Films that contain cobalt: work function, density of states near the Fermi level and surface energy

The table lists the work function, density of states near the Fermi level and surface energy of 11 films that contain cobalt. We calculate all values with PBEsol in Quantum ESPRESSO.

```
crystal	crystal structure	film	work function (eV)	DOS within 0.2 eV of the Fermi level (states/eV per atom)	surface energy (J/m²)
ZrTiCoSi2(100)	I-4m2	3.8 Å	3.8	0.953	1.870
CoNiSi2(010)	Pmc2_1	17.3 Å	4.3	0.418	3.316
CdCoO2(10-10)	R-3m	5.3 Å	4.3	0.609	0.752
TiAlCoCu(110)	P4mm	7.9 Å	4.3	0.721	1.876
TiCoSi(010)	Pnma	7.3 Å	4.6	0.938	2.902
CoCuSi4(11-20)	R-3m	7.7 Å	4.6	0.321	1.344
CoPdGe2(100)	P2_1	14.3 Å	4.7	0.490	1.164
CoW2B2(100)	Immm	7.9 Å	4.8	0.626	4.261
CoNi2Si6(10-10)	P-3m1	13.1 Å	4.8	0.278	1.820
CoNiSe4(110)	P2/m	5.8 Å	4.9	0.781	0.463
Co2Ni(0001)	CdI2 type	6.0 Å	5.3	1.353	2.703
```

The density of states near the Fermi level does not follow the work function in any clear way here. The mean work function is 4.2 eV for the 3 crystals that contain titanium, compared with 4.7 eV for the rest of the table. The work function ranges from 3.8 eV for ZrTiCoSi2(100) up to 5.3 eV for Co2Ni(0001).